### Survey of band gaps across crystals that contain nitrogen

Calculations with HSE06 in the unnamed code provided the band gaps of 15 crystals that contain nitrogen, which are presented in the following table. All structures were first relaxed using r2SCAN+rVV10, and the present calculations were performed on these relaxed structures. The mean atomic mass is determined by the formula of each crystal and is therefore independent of the calculations.

```
crystal      structure  mean atomic mass (u)  band gap (eV)
In2BrN           P-6m2                    81           0.00
ScBN2            P-3m1                    21           0.00
Ga2IN            P-6m2                    70           0.00
Al2IN            P-6m2                    49           0.00
GaInSbN             Cm                    80           0.00
InBN2            P-3m1                    38           0.00
Ga3B5P2N6         P3m1                    26           0.37
Al3B5P2N6         P3m1                    18           0.55
Ga2BrN           P-6m2                    58           1.11
GaB2PN2           Amm2                    25           1.61
PdN2O6          P2_1/c                    26           3.54
AgCNO               Cm                    37           3.75
BN         zinc blende                    12           5.80
NaCNO               Cm                    16           6.13
BN            wurtzite                    12           6.52
```

On the whole, a higher mean atomic mass is accompanied by a smaller band gap. One departure from the trend concerns Ga2BrN and ScBN2. With 58 u against 21 u, Ga2BrN has the higher mean atomic mass, but its band gap (1.11 eV) is larger than that of ScBN2 (0.00 eV). The comparison of AgCNO with Al3B5P2N6 gives a further exception. With 37 u, the mean atomic mass of AgCNO is higher than the 18 u of Al3B5P2N6, whereas the band gap of AgCNO, at 3.75 eV, is larger than that of Al3B5P2N6, at 0.55 eV.